### Table of band gaps for crystals that contain strontium

Listed are 8 crystals that contain strontium and their band gaps. The calculations used r2SCAN+rVV10 and were carried out in VASP. Relaxation of the structures was done earlier, using PBE. The mean atomic mass is not a calculated result. It follows from the chemical formula.

| crystal | structure | mean atomic mass (u) | band gap (eV) |
|---|---|---|---|
| Sr4Bi3 | I-43d | 140 | 0.000 |
| SrTiO3 | Imma | 37 | 2.275 |
| SrTiCu2Se4 | Ama2 | 72 | 0.926 |
| Ba3SrCl4F4 | I4mm | 60 | 5.960 |
| BaSrTi2O6 | Fm-3m | 42 | 2.112 |
| Sr3Mg2Zr3 | P-4m2 | 73 | 0.000 |
| Ba3SrBi2 | Immm | 153 | 0.000 |
| BaSrZr2O6 | Amm2 | 50 | 3.717 |

Splitting the table helps here. The 4 crystals that contain barium have a mean band gap of 2.947 eV, the others one of 0.800 eV. Where the mean atomic mass is higher, the band gap is mostly smaller. Compare Ba3SrCl4F4 with SrTiO3. With 60 u against 37 u, Ba3SrCl4F4 has the higher mean atomic mass. Its band gap, however, is larger, at 5.960 eV against 2.275 eV.